# A comparison of minimum optical phonon frequency, density and longitudinal speed of sound across crystals that contain antimony

Using PBE+D3(BJ) in VASP, I worked out the minimum optical phonon frequency, density and longitudinal speed of sound for 7 crystals that contain antimony, and these calculated values make up the table below.

| crystal | structure | min. optical phonon at Γ (cm⁻¹) | density (g/cm³) | longitudinal speed of sound (km/s) |
|---|---|---|---|---|
| Al3SbAs2 | I-4m2 | 68 | 3.9 | 5.366 |
| Al2SbAs | P-4m2 | 73 | 4.0 | 5.169 |
| Al2SbAs | P3m1 | 52 | 4.0 | 5.100 |
| Al4Sb3As | P-43m | 64 | 4.1 | 4.920 |
| GaAlSb2 | P-4m2 | 55 | 4.9 | 4.363 |
| Sb2Te3 | R-3m | 52 | 6.6 | 3.375 |
| Sb4Te5Se | C2/m | 38 | 6.5 | 3.341 |

Crystals whose density is higher mostly turn out to have a lower longitudinal speed of sound. Sb2Te3 and Sb4Te5Se are a case where the tendency fails, since Sb2Te3 has the higher density (6.6 g/cm³ compared with 6.5 g/cm³) but a longitudinal speed of sound that is higher (3.375 km/s compared with 3.341 km/s). The longitudinal speed of sound ranges from 3.341 km/s for Sb4Te5Se up to 5.366 km/s for Al3SbAs2. Taking the 4 crystals that contain arsenic on their own gives a mean longitudinal speed of sound of 5.139 km/s, while the rest of the table averages 3.693 km/s.